All 9 crystals of four elements in the table were calculated in the unnamed code with r2SCAN, and the estimated Vickers hardness, elastic constant C33 and band gap given are the resulting values.

```
crystal	estimated Vickers hardness (GPa)	C33 (GPa)	band gap (eV)
GaIn5SbAs5 (P3m1)	4.11	116	0.0
AlIn3P3N (P3m1)	5.73	165	0.0
In4SbAs2P (P3m1)	3.98	111	0.0
AlGa3In2Sb6 (P3m1)	4.23	107	0.0
Al2InSbAs2 (P3m1)	5.05	126	0.2
AlGa2In3As6 (P3m1)	5.24	139	0.4
AlGaBAs3 (P3m1)	8.36	206	0.5
InBSbP (R3m)	7.42	189	0.7
AlGa2In3P6 (P31m)	6.31	166	1.4
```

The elastic constant C33 is highest for AlGaBAs3 and lowest for AlGa3In2Sb6, at 206 GPa and 107 GPa respectively. There is a general tendency here: where the estimated Vickers hardness is higher, the elastic constant C33 is usually higher as well. This does not hold for AlGa3In2Sb6 and GaIn5SbAs5. The estimated Vickers hardness of AlGa3In2Sb6 is higher (4.23 GPa against 4.11 GPa), but its elastic constant C33 of 107 GPa is lower than the 116 GPa of GaIn5SbAs5. Taking only the 5 crystals that contain antimony, the mean elastic constant C33 is 130 GPa. For the others it is 169 GPa.